This exercise uses calculated data for 13 point defects in crystals that contain nickel. The table gives defect formation energy and density of states near the Fermi level, obtained with PBEsol in SIESTA.

| crystal | crystal structure | defect | defect formation energy (eV) | DOS within 0.4 eV of the Fermi level (states/eV per atom) |
|---|---|---|---|---|
| NiSi2 | fluorite | Si interstitial, cell of 25 atoms | 4.60 | 0.327 |
| NiRhAs | P4/nmm | As-on-Rh antisite, cell of 24 atoms | 3.04 | 0.408 |
| CoNi2Si6 | Immm | Ni vacancy, cell of 35 atoms | 2.54 | 0.215 |
| Ti2NiPtSi2 | Pmn2_1 | Ni-on-Si antisite (next to 1 Ni, 3 Pt and 5 Ti), cell of 24 atoms | 2.22 | 0.647 |
| KNi2Se2 | I4/mmm | K vacancy, cell of 24 atoms | 2.20 | 1.111 |
| La2InNi2 | P4/mbm | In vacancy, cell of 29 atoms | 1.94 | 0.728 |
| In2Ni3S2 | R-3m | In vacancy (8-fold site), cell of 27 atoms | 1.79 | 0.484 |
| Ni2AuSn | Heusler | Ni-on-Sn antisite, cell of 32 atoms | 1.46 | 0.663 |
| Al5NiCu | R3m | Al vacancy (site 3 of 5), cell of 27 atoms | 0.91 | 0.407 |
| Ni3Sn | Pmmn | Ni vacancy (site 2 of 2), cell of 31 atoms | 0.79 | 0.797 |
| Al3Ni2Cu | P4mm | Cu-on-Al antisite (next to 8 Al, 1 Cu and 5 Ni), cell of 24 atoms | 0.71 | 0.367 |
| HfNi2PdGe2 | P4mm | Ni-on-Ge antisite (next to 4 Hf, 4 Ni and 1 Pd), cell of 24 atoms | 0.64 | 0.785 |
| CoNiSi4 | P4/mmm | Co-on-Ni antisite, cell of 24 atoms | -0.25 | 0.222 |

For the K vacancy in KNi2Se2 the density of states near the Fermi level is 1.111 states/eV per atom, the highest value in the table. For the Ni vacancy in CoNi2Si6 it is 0.215 states/eV per atom, the lowest value. Does the defect formation energy follow the density of states near the Fermi level? For these crystals, no clear pattern emerges.

The mean density of states near the Fermi level depends on the group. It is 0.353 states/eV per atom for the 4 crystals that contain silicon. It is 0.639 states/eV per atom for those that do not. The density of states near the Fermi level hardly separates the As-on-Rh antisite in NiRhAs from the Al vacancy in Al5NiCu: 0.408 states/eV per atom against 0.407 states/eV per atom. The defect formation energy separates them clearly: 3.04 eV against 0.91 eV.